## Change in volume per atom and distance to the site's neighbours across point defects in crystals that contain gold

Table entries give the change in volume per atom and distance to the site's neighbours for 12 point defects in crystals that contain gold. These values come from PBEsol calculations carried out in GPAW.

<table>
<tr><th>crystal</th><th>crystal structure</th><th>defect</th><th>change in volume (%)</th><th>mean distance to neighbours (Å)</th></tr>
<tr><td>InAuSn2</td><td>P4mm</td><td>25% Ag</td><td>−0.160</td><td>2.986</td></tr>
<tr><td>CuAuSn8</td><td>C222</td><td>12.5% Sb</td><td>0.226</td><td>2.948</td></tr>
<tr><td>InAu5Sn6</td><td>C2/m</td><td>16.7% Pb</td><td>1.568</td><td>2.939</td></tr>
<tr><td>HfAu2</td><td>I4/mmm</td><td>Nb-doped, cell of 27 atoms</td><td>−0.556</td><td>2.894</td></tr>
<tr><td>Cu2AuBi3</td><td>P-3m1</td><td>25% Li</td><td>0.928</td><td>2.861</td></tr>
<tr><td>Li2Ag3Au3</td><td>P-6m2</td><td>16.7% Ga</td><td>0.425</td><td>2.842</td></tr>
<tr><td>AuPt7</td><td>Fm-3m</td><td>14.3% Pd</td><td>−0.462</td><td>2.783</td></tr>
<tr><td>CuAu</td><td>P4/mmm</td><td>25% Ag</td><td>4.888</td><td>2.778</td></tr>
<tr><td>ScAuSn</td><td>half-Heusler</td><td>As-doped, cell of 24 atoms</td><td>−0.739</td><td>2.775</td></tr>
<tr><td>GaInAu</td><td>half-Heusler</td><td>Zn-doped, cell of 24 atoms</td><td>−1.644</td><td>2.625</td></tr>
<tr><td>RbAu3Se2</td><td>P-3m1</td><td>8.33% Sb</td><td>0.074</td><td>2.618</td></tr>
<tr><td>K5AuAs2</td><td>P6_3/mmc</td><td>Se-doped, cell of 32 atoms</td><td>1.068</td><td>2.570</td></tr>
</table>

- The change in volume per atom ranges from −1.644 % for Zn-doped GaInAu to 4.888 % for CuAu with 25% Ag.
- There is no discernible relation between the change in volume per atom and the distance to the site's neighbours in these data.
- Averaged over the 3 crystals that contain copper, the change in volume per atom is 2.014 %. The remaining crystals average −0.047 %.